# Table of maximum atomic spin moments for crystals that contain fluorine

The values of maximum atomic spin moments in this table are calculated, not measured. They come from PBE+U runs in GPAW for 9 crystals that contain fluorine. The geometries used here come from an earlier relaxation with PBE. The mean atomic mass is not a calculated result. It follows from the formula.

```
crystal	structure	max. spin moment of an atom (μB)	mean atomic mass (u)
InCuF4	Cmmm	0.132	42
NiAgF4	Cmmm	1.686	40
NiCuF4	Cmmm	1.853	33
ZrVF6	Fm-3m	2.636	32
FeF2	rutile	3.666	31
CoF3	R-3c	3.202	29
LiMnF3	P6_322	4.588	24
CaLiVF6	P-31c	1.856	24
Al2FeF9	P-3m1	4.377	23
```

Sorting by maximum atomic spin moment roughly sorts by mean atomic mass in the opposite direction. The match is not exact. Compare FeF2 with CaLiVF6. The maximum atomic spin moment of FeF2 is larger, at 3.666 μB versus 1.856 μB. Its mean atomic mass, at 31 u versus 24 u, is higher all the same. NiCuF4 and CaLiVF6 have nearly the same maximum atomic spin moment, at 1.853 μB and 1.856 μB. Their mean atomic mass differs clearly, at 33 u and 24 u.